### Surface energy, minimum direct gap and ionisation energy for a set of films with (11-20) faces

The table below lists the surface energy, minimum direct gap and ionisation energy of 10 films with (11-20) faces, calculated with PBEsol in VASP 6.6.1.

```
crystal          crystal structure   film  surface energy (J/m²)  minimum direct gap (eV)  ionisation energy (eV)
SrCaF4(11-20)                 R-3m  7.9 Å                   0.56                     5.72                   6.663
NaBiS2(11-20)                 R-3m  4.0 Å                   0.33                     2.54                   4.866
CdPbTeSe(11-20)               P3m1  6.9 Å                   0.19                     1.75                   5.000
Cd5SeS4(11-20)                 R3m  6.2 Å                   0.43                     1.69                   5.818
MgCd3Te4(11-20)                R3m  9.2 Å                   0.29                     1.66                   5.431
ScAlGaN3(11-20)               P3m1  4.8 Å                   1.79                     1.47                   4.511
B2SbAs(11-20)                  R3m  3.5 Å                   1.04                     1.37                   5.141
AlGaSbAs(11-20)                R3m  8.3 Å                   0.62                     1.05                   4.921
AlGa2P3(11-20)                P3m1  5.8 Å                   0.97                     0.57                   5.506
AlB2AsP2(11-20)               P3m1  6.7 Å                   0.82                     0.52                   5.022
```

The ionisation energy ranges from 4.511 eV for ScAlGaN3(11-20) to 6.663 eV for SrCaF4(11-20). No clear connection between the surface energy and the ionisation energy can be discerned in these data.